The table lists the formation energy, estimated Vickers hardness and transverse speed of sound of 13 crystals that contain antimony, calculated with MACE-MPA-0 in MACE.

| crystal | structure | formation energy (eV/atom) | estimated Vickers hardness (GPa) | transverse speed of sound (km/s) |
|---|---|---|---|---|
| AlBSbP | I2_12_12_1 | 0.0017 | 4.5 | 2.7 |
| GaIn3Sb3P | Amm2 | -0.1032 | 2.9 | 1.9 |
| GaIn4Sb5 | I-4m2 | -0.1217 | 2.8 | 1.8 |
| GaIn4Sb5 | Imm2 | -0.1239 | 2.9 | 1.9 |
| GaIn3Sb4 | Pmm2 | -0.1257 | 2.9 | 1.9 |
| GaInSb2 | P-4m2 | -0.1328 | 3.2 | 2.0 |
| GaIn2Sb2P | Imm2 | -0.1432 | 3.2 | 2.0 |
| Al4GaSb5 | Cm | -0.1689 | 3.8 | 2.4 |
| Al3InSb3As | R3m | -0.1948 | 3.6 | 2.3 |
| AlGa2In2Sb2As3 | Cm | -0.2414 | 3.7 | 2.2 |
| Ga3SbAs2 | P3m1 | -0.2571 | 4.0 | 2.3 |
| Al8Sb3As3P2 | P3m1 | -0.3495 | 4.7 | 2.9 |
| Al3SbAs2 | Imm2 | -0.3590 | 4.6 | 2.8 |

In most cases, a crystal whose transverse speed of sound is higher also has a higher estimated Vickers hardness. Al4GaSb5 and Ga3SbAs2 run against this tendency. Al4GaSb5 has the higher transverse speed of sound, 2.4 km/s against 2.3 km/s, but its estimated Vickers hardness, 3.8 GPa, is lower than the 4.0 GPa of Ga3SbAs2. Highest value of transverse speed of sound: Al8Sb3As3P2, 2.9 km/s. Lowest value: GaIn4Sb5 (I-4m2), 1.8 km/s. The calculations leave open whether each of these crystals can be made. Some have so far only been described on paper.